### Summary of calculated density, volume per atom and formation energy in crystals of four elements

We calculated the density, volume per atom and formation energy of 9 crystals of four elements with PBE, using VASP, and collect the results here. Only the mean atomic mass is not a calculated result. It is obtained from the chemical formula.

| crystal | structure | density (g/cm³) | volume per atom (Å³) | formation energy (eV/atom) | mean atomic mass (u) |
|---|---|---|---|---|---|
| Si7GeSn2C2 | Cm | 3.80 | 19.3 | 0.434 | 44 |
| Al3B2Sb4As | Imm2 | 4.58 | 24.1 | 0.188 | 66 |
| NbSi3Ge2C2 | P3m1 | 4.96 | 14.5 | 0.124 | 43 |
| SbAsTe2Se | Imm2 | 6.28 | 28.1 | 0.041 | 106 |
| KCuTe2H2 | Pm | 3.56 | 28.0 | -0.169 | 60 |
| BaZrIn3Sn3 | P4mm | 7.05 | 27.4 | -0.245 | 116 |
| Na2LiSc3S6 | P2/m | 2.82 | 18.6 | -1.573 | 32 |
| NbMn2MoO8 | Pm | 5.34 | 11.1 | -2.014 | 36 |
| LiNbMnO4 | P4_322 | 4.41 | 11.8 | -2.239 | 31 |

Of all the crystals listed, SbAsTe2Se has the largest volume per atom (28.1 Å³) and NbMn2MoO8 the smallest (11.1 Å³). Crystals with a larger volume per atom mostly have a higher mean atomic mass as well, though the trend is not strict. One exception is SbAsTe2Se, with a volume per atom of 28.1 Å³ and a mean atomic mass of 106 u, compared with BaZrIn3Sn3, with a volume per atom of 27.4 Å³ and a mean atomic mass of 116 u. Its volume per atom is larger, but its mean atomic mass is lower.